We report the volume per atom, elastic constant C12 and elastic constant C33 of 12 crystals of four elements. The values were obtained from MACE-MPA-0 calculations in MACE 0.3.16.

| crystal | structure | volume per atom (Å³) | C12 (GPa) | C33 (GPa) |
|---|---|---|---|---|
| ZrHgCO | P3m1 | 17.2 | 84 | 126 |
| Li2TaOsO6 | R3 | 10.7 | 55 | 200 |
| Sr2FeNiO6 | P4/mmm | 12.0 | 83 | 195 |
| LaGa2BiO6 | P-3m1 | 14.2 | 104 | 228 |
| MgTiBi2O6 | R-3 | 12.8 | 76 | 186 |
| Li2VBiO6 | R3 | 11.3 | 79 | 99 |
| NbAlCd2S6 | R3 | 21.2 | 61 | 80 |
| LiPd4Bi2P | P4/mmm | 24.6 | 34 | 69 |
| Al2NiCuRu | I4mm | 13.0 | 148 | 218 |
| ZrRuSn2O6 | R3m | 14.1 | 108 | 163 |
| CoPdRu2Si8 | P4mm | 14.7 | 144 | 229 |
| Hf2Ta3V2C7 | R3m | 10.9 | 171 | 555 |

The highest elastic constant C33 in the table belongs to Hf2Ta3V2C7, at 555 GPa, and the lowest elastic constant C33 to LiPd4Bi2P, at 69 GPa. In most cases, the crystals with the higher elastic constant C33 also have the higher elastic constant C12. A departure from this pattern appears for Li2TaOsO6 and ZrHgCO. The elastic constant C33 is higher for Li2TaOsO6 (200 GPa) than for ZrHgCO (126 GPa), yet the elastic constant C12 is lower for Li2TaOsO6 (55 GPa) than for ZrHgCO (84 GPa).

These calculations do not establish that every crystal considered here can be made. Some are known only on paper.